# A table of outward shift of the neighbours and maximum shift of a host atom for point defects in crystals that contain germanium

For this part of the report we calculated the outward shift of the neighbours and maximum shift of a host atom of 14 point defects in crystals that contain germanium using PBEsol in the unnamed plane-wave code, and the results are collected in the table.

| crystal | crystal structure | defect | mean outward shift of neighbours (Å) | max. shift of a host atom (Å) |
|---|---|---|---|---|
| Ge9Sn | R3m | Ge vacancy (site 3 of 9), cell of 29 atoms | -0.452 | 0.530 |
| Ge | diamond | Ge vacancy, cell of 31 atoms | -0.422 | 0.422 |
| Si2Ge | P-3m1 | Ge vacancy, −1.2% biaxial strain in the (0001) plane, cell of 53 atoms | -0.319 | 0.431 |
| Ag2GeO3 | Pmmn | O vacancy (next to 1 Ge), cell of 23 atoms | -0.261 | 0.775 |
| SiGe6Sn | R3m | Ge vacancy (site 6 of 6), cell of 31 atoms | -0.259 | 0.681 |
| SiGe | Cm | Ge vacancy (site 2 of 3), cell of 31 atoms | -0.215 | 0.360 |
| GeSb2Te4 | R-3m | Te vacancy (next to 3 Sb and 3 Te), cell of 27 atoms | -0.132 | 0.468 |
| Si5GeN8 | Pm | N vacancy (site 2 of 8), cell of 27 atoms | -0.103 | 0.435 |
| YCo2Ge2 | I4/mmm | Co-on-Ge antisite, cell of 25 atoms | -0.090 | 0.096 |
| Ti8Si7Ge | Pmmm | Ti vacancy (site 2 of 4), cell of 31 atoms | -0.051 | 0.102 |
| Ir4SiGe3 | R3 | Ge-on-Si antisite, cell of 32 atoms | 0.029 | 0.071 |
| Si2GeC | Cm | Ge-on-Si antisite (site 4 of 6), cell of 36 atoms | 0.047 | 0.103 |
| ZnCu2GeTe4 | I-4 | Ge-on-Zn antisite, +0.8% biaxial strain in the (001) plane, cell of 40 atoms | 0.148 | 0.150 |
| Si5GeSnPb | Cm | Sn-on-Si antisite (site 3 of 3), cell of 32 atoms | 0.183 | 0.186 |

When we compare the outward shift of the neighbours with the maximum shift of a host atom, we see that a larger outward shift of the neighbours usually comes with a smaller maximum shift of a host atom. The Sn-on-Si antisite in Si5GeSnPb and the Co-on-Ge antisite in YCo2Ge2 depart from this pattern. The outward shift of the neighbours is larger for the Sn-on-Si antisite in Si5GeSnPb (0.183 Å) than for the Co-on-Ge antisite in YCo2Ge2 (-0.090 Å), yet the maximum shift of a host atom of the Sn-on-Si antisite in Si5GeSnPb, at 0.186 Å, is larger than the 0.096 Å found for the Co-on-Ge antisite in YCo2Ge2. The Ge vacancy in SiGe6Sn and the Ge vacancy in Ge also break the pattern: the Ge vacancy in SiGe6Sn has the larger outward shift of the neighbours (-0.259 Å against -0.422 Å), yet its maximum shift of a host atom of 0.681 Å is larger than the 0.422 Å of the Ge vacancy in Ge. The largest maximum shift of a host atom we found belongs to the O vacancy in Ag2GeO3, at 0.775 Å. The smallest belongs to the Ge-on-Si antisite in Ir4SiGe3, at 0.071 Å.